Calculations with PET-OMat-S in UPET 0.3.1 gave the Young's modulus and Poisson's ratio of 18 crystals that contain zirconium. The table shows the results.

```
crystal             Young's modulus (GPa)  Poisson's ratio
ZrHf2CN2 (I4mm)                    382.55           0.2357
ScZrHf2 (Pmm2)                     133.66           0.2477
ZrHfNiP (P2_1/m)                   221.70           0.2632
Zr2HfTiN4 (Cm)                     338.78           0.2633
Zr2Nb3C2N3 (R3m)                   353.46           0.2680
Zr4HfN5 (R-3m)                     330.72           0.2691
Zr2BC (R-3m)                       249.94           0.2693
Zr3Ti4N7 (Immm)                    343.23           0.2706
ZrNiGe2 (P4/nmm)                   157.87           0.2713
Zr2Ti3MoN6 (Cm)                    323.73           0.2848
ZrHfRuN3 (P2_1/m)                  297.23           0.2868
ZrV2H4 (I4_1/a)                    167.28           0.3280
Mg2ZrSnS6 (R3)                      68.86           0.3298
ZrHfAl2Pd2 (P-62m)                 126.74           0.3383
Zr2Si3GeN8 (R-3m)                  183.42           0.3664
Zr7V (P-6m2)                        60.19           0.3924
Zr2CoAg (Amm2)                      68.60           0.3965
Zr2CuPt (P4/mmm)                    74.82           0.4091
```

- There is an inverse trend between the Young's modulus and the Poisson's ratio. Crystals with a higher Young's modulus mostly show a lower Poisson's ratio.
- Zr2Ti3MoN6 and ScZrHf2 go against this trend. Zr2Ti3MoN6 has the higher Young's modulus of the two, 323.73 GPa against 133.66 GPa. Yet its Poisson's ratio is higher: 0.2848 against 0.2477.
- Zr3Ti4N7 and ZrHfNiP are another exception. Zr3Ti4N7 has the higher Young's modulus, with 343.23 GPa against 221.70 GPa. Yet its Poisson's ratio is higher than that of ZrHfNiP, with 0.2706 against 0.2632.

Calculations of this kind cannot tell whether each crystal can be made. Some of them are known only on paper.